Screening results: maximum atomic spin moments for crystals of four elements

This table brings together the maximum atomic spin moments of 16 crystals of four elements. The numbers come from calculations with PBE in FLEUR. Before these calculations, all structures had been relaxed with PBEsol. Unlike the other columns, the mean atomic mass is taken straight from the formula.

```
crystal,structure,max. spin moment of an atom (μB),mean atomic mass (u)
LaSmSb2Te2,P4mm,5.47,131
InAgPdRe,F-43m,1.73,129
InCoCuAg,P3m1,1.52,86
CaCeSbO,P4/nmm,0.76,79
FeNiSbBr,P3m1,2.11,79
MnNi5CuPt,Pmmm,3.18,76
Ti2Nb2Co3Ru,Fmmm,1.24,70
MnCdSeS,R3m,4.30,70
MnFeNi9Pt,P3m1,3.25,70
Ta2Nb2CrN5,C2/m,2.28,67
Ba2NdNbO6,C2/m,2.92,61
MnFeCo3Ni3,R-3m,2.75,58
Li2Ta3MnO8,R3m,3.92,53
Sr2MnFeO6,P4/mmm,2.83,38
YTiAl2O6,P4/mmm,0.97,29
CsKMnH6,F-43m,2.90,26
```

Sorting by mean atomic mass leaves the maximum atomic spin moment without a clear pattern.